## Computed density of states near the Fermi level, net spin moment per atom and degree of spin polarisation near the Fermi level of crystals of space group I4/mmm

Here we look at 8 crystals of space group I4/mmm. For each one the table gives density of states near the Fermi level, net spin moment per atom and degree of spin polarisation near the Fermi level, calculated with r2SCAN using GPAW 26.7.0.

| crystal | DOS within 0.2 eV of the Fermi level (states/eV per atom) | net moment per atom (μB) | degree of spin polarisation (%) |
|---|---|---|---|
| CoCu8 | 0.32 | 0.2 | 8.20 |
| SrCo2As2 | 0.52 | 0.3 | 20.88 |
| LuMn2Si2 | 0.53 | 0.9 | 29.94 |
| BaCo2As2 | 0.55 | 0.3 | 30.29 |
| Co5Ni4 | 0.92 | 1.3 | 70.91 |
| In2FeF4 | 0.57 | 0.6 | 91.38 |
| Sr2VO4 | 0.29 | 0.1 | 98.04 |
| Sr2CrO4 | 0.40 | 0.3 | 100.00 |

Co5Ni4 has the highest density of states near the Fermi level in the table, 0.92 states/eV per atom. At the other end, Sr2VO4 has the lowest density of states near the Fermi level, 0.29 states/eV per atom. Most crystals with a larger net spin moment per atom also have a higher density of states near the Fermi level. This is a tendency, not a strict rule. Not every pair fits. Compare LuMn2Si2 (net spin moment per atom 0.9 μB, density of states near the Fermi level 0.53 states/eV per atom) with BaCo2As2 (net spin moment per atom 0.3 μB, density of states near the Fermi level 0.55 states/eV per atom). The net spin moment per atom is larger for LuMn2Si2, and yet the density of states near the Fermi level is lower. It helps to look at a subset. Among the crystals, 3 contain strontium. Their mean density of states near the Fermi level is 0.40 states/eV per atom, against 0.58 states/eV per atom for the remaining ones.